### Table of computed density of states near the Fermi level and mean nearest-neighbour distance for crystals of space group I4mm

The table lists the density of states near the Fermi level and mean nearest-neighbour distance of 8 crystals of space group I4mm. We calculate all values with optB88-vdW in CP2K 2026.2.

\begin{tabular}{lrr}
\hline
crystal & DOS within 0.2 eV of the Fermi level (states/eV per atom) & mean nearest-neighbour distance (Å) \\
\hline
ZrTi3Ge2 & 0.99 & 2.71 \\
HfTi3Ge2 & 0.97 & 2.69 \\
Ti3NbGe2 & 0.79 & 2.65 \\
Ti3TaGe2 & 0.77 & 2.64 \\
Hg5Te2SeS2 & 0.50 & 2.82 \\
LaBC & 0.47 & 1.80 \\
LaRhGe3 & 0.33 & 2.62 \\
LaIrSi3 & 0.31 & 2.56 \\
\hline
\end{tabular}

The mean nearest-neighbour distance ranges from 1.80 Å for LaBC to 2.82 Å for Hg5Te2SeS2. The mean nearest-neighbour distance and the density of states near the Fermi level follow a common trend: where the mean nearest-neighbour distance is larger, the density of states near the Fermi level is usually higher too. Hg5Te2SeS2 and HfTi3Ge2 illustrate a departure: the mean nearest-neighbour distance is 2.82 Å for Hg5Te2SeS2 and 2.69 Å for HfTi3Ge2, but the density of states near the Fermi level of Hg5Te2SeS2 (0.50 states/eV per atom) is lower than that of HfTi3Ge2 (0.97 states/eV per atom). The density of states near the Fermi level separates Ti3NbGe2 (0.79 states/eV per atom) from LaRhGe3 (0.33 states/eV per atom), even though their mean nearest-neighbour distance nearly matches (2.65 Å and 2.62 Å).